For 11 crystals of space group P2_1/m, formation energy and mean nearest-neighbour distance were calculated with SIESTA at the LDA level, and the results are collected below.

```
crystal   formation energy (eV/atom)  mean nearest-neighbour distance (Å)
K4SiSnO6                      -2.233                               2.0595
MgSnO2                        -2.079                               2.0319
ZnSnO2                        -1.467                               2.0248
TiSeS                         -1.447                               2.4304
SnPbO2                        -1.418                               2.2213
ZrTe3                         -0.732                               2.9025
PdIrSi2                       -0.715                               2.4010
Ti2CuIr                       -0.377                               2.5182
PtSnSe4                       -0.371                               2.5815
MoTe2                         -0.223                               2.7321
Pd3Ir                          0.080                               2.6578
```

Crystals with a higher formation energy mostly have a larger mean nearest-neighbour distance as well, though not in every case. For PtSnSe4 and ZrTe3, things go the other way: PtSnSe4 leads in formation energy with -0.371 eV/atom against -0.732 eV/atom, but its mean nearest-neighbour distance is smaller, at 2.5815 Å compared with 2.9025 Å.